**Calculated work function, surface energy and density of states near the Fermi level of films with (101) faces that contain aluminium**

Every value in the table below is a calculated one: VASP was used with r2SCAN to obtain the work function, surface energy and density of states near the Fermi level of 9 films with (101) faces that contain aluminium.

```
crystal        crystal structure    film  work function (eV)  surface energy (J/m²)  DOS within 0.2 eV of the Fermi level (states/eV per atom)
TiAl(101)                 P4/mmm   4.6 Å               4.389                   1.91                                                      1.410
Th2Al(101)                I4/mcm  11.2 Å               3.135                   1.30                                                      1.188
Ti5AlSb2(101)             I4/mcm  11.5 Å               3.862                   1.67                                                      1.002
Sc3AlCu2(101)             P4/mmm  12.3 Å               3.578                   1.68                                                      0.717
CrAl(101)                 P4/nmm  10.6 Å               3.842                   2.59                                                      0.586
Al3Fe4(101)               I4/mmm   8.7 Å               3.966                   2.19                                                      0.547
Al4Ni5Cu(101)             P4/mmm  11.3 Å               4.265                   2.47                                                      0.513
Ti4AlRu5(101)             P4/mmm   6.0 Å               3.557                   3.06                                                      0.447
Al3Ru2(101)               I4/mmm  12.0 Å               3.906                   2.72                                                      0.342
```

A higher surface energy and a lower density of states near the Fermi level tend to go together in these crystals, even if not every crystal fits the pattern. Not every pair follows this pattern. Compare TiAl(101) and Ti5AlSb2(101): TiAl(101) has the higher surface energy, 1.91 J/m² to 1.67 J/m², and still its density of states near the Fermi level, 1.410 states/eV per atom, is higher than the 1.002 states/eV per atom of Ti5AlSb2(101).